**Calculated longitudinal speed of sound, elastic constant C44 and Poisson's ratio for crystals that contain rhodium**

Below are the longitudinal speed of sound, elastic constant C44 and Poisson's ratio of 15 crystals that contain rhodium. Every value was computed with MACE-MPA-0 using MACE 0.3.16.

```
crystal     structure  longitudinal speed of sound (km/s)  C44 (GPa)  Poisson's ratio
ZrRh        CsCl type                                 4.7       37.7           0.4093
Li4HgRh2Pb        R3m                                 3.3       15.9           0.3815
Al4NiRhMo2       R-3m                                 6.0       33.0           0.3638
AlCu6Rh         P-6m2                                 4.9       40.6           0.3626
Ta6RhIr          Pm-3                                 5.0       77.1           0.3624
Cu6RhIr         P-6m2                                 4.5       42.2           0.3594
TiAl2Rh        P4/mmm                                 6.3      103.5           0.3427
RhPb           P6/mmm                                 3.7       34.2           0.3382
FeNi2Rh          P3m1                                 5.5       63.0           0.3208
Y2ZnRh         P4/mmm                                 4.3       32.1           0.3128
Co2NiRh          P3m1                                 6.0       77.5           0.3005
TaAl5Rh4       P4/mmm                                 6.2      119.5           0.2934
AlRh        CsCl type                                 6.5      117.4           0.2823
Al3CoRh          P3m1                                 6.6       74.3           0.2817
RhRu3           P-6m2                                 7.0      161.2           0.2605
```

Crystals with a higher Poisson's ratio mostly show a lower elastic constant C44, with some exceptions. This does not hold for Ta6RhIr and Y2ZnRh. The Poisson's ratio of Ta6RhIr is higher (0.3624 against 0.3128), but its elastic constant C44 of 77.1 GPa is higher than the 32.1 GPa of Y2ZnRh.